## Young's modulus, transverse speed of sound and lattice parameter a across a set of crystals of space group Pm-3m that contain phosphorus

For this exercise we calculated the Young's modulus, transverse speed of sound and lattice parameter a of 15 crystals of space group Pm-3m that contain phosphorus with PET-OMAD-S, using UPET 0.3.1, and collected the results in the table. The mean atomic mass is included for comparison. It is taken from the formula and does not depend on the calculations.

| crystal | Young's modulus (GPa) | transverse speed of sound (km/s) | mean atomic mass (u) | a (Å) |
|---|---|---|---|---|
| Al4PN3 | 331.4 | 6.2 | 23 | 4.3715 |
| Sc4AsP3 | 138.4 | 3.8 | 43 | 5.2910 |
| LaSc3P4 | 103.2 | 3.2 | 50 | 5.4851 |
| Y4PS3 | 117.9 | 3.1 | 60 | 5.4945 |
| Y4As3P | 124.1 | 3.0 | 76 | 5.7172 |
| La4PN3 | 128.8 | 2.8 | 79 | 5.4979 |
| La4P3S | 66.5 | 2.1 | 85 | 5.9542 |
| La4PS3 | 82.9 | 2.3 | 85 | 5.8571 |
| La4P3Se | 57.0 | 1.9 | 91 | 6.0032 |
| Sn4As3P | 86.5 | 2.2 | 91 | 5.6632 |
| Y4Sb3P | 97.1 | 2.6 | 94 | 6.0009 |
| La4SbP3 | 48.3 | 1.8 | 96 | 6.1295 |
| La4P3Te | 55.6 | 1.9 | 97 | 6.1087 |
| La4PTe3 | 39.4 | 1.5 | 121 | 6.2930 |
| Lu3InP | 94.8 | 2.1 | 134 | 5.0591 |

The transverse speed of sound ranges from 1.5 km/s for La4PTe3 to 6.2 km/s for Al4PN3. In most cases, the crystal with the higher Young's modulus also has the higher transverse speed of sound.

A counterexample is found in La4PN3 and LaSc3P4: 128.8 GPa against 103.2 GPa in Young's modulus, so La4PN3 has the higher Young's modulus, but 2.8 km/s against 3.2 km/s in transverse speed of sound, so its transverse speed of sound is lower. Lu3InP and La4PS3 likewise do not follow the pattern, because Lu3InP combines the higher Young's modulus (94.8 GPa versus 82.9 GPa) with a transverse speed of sound that is lower (2.1 km/s versus 2.3 km/s).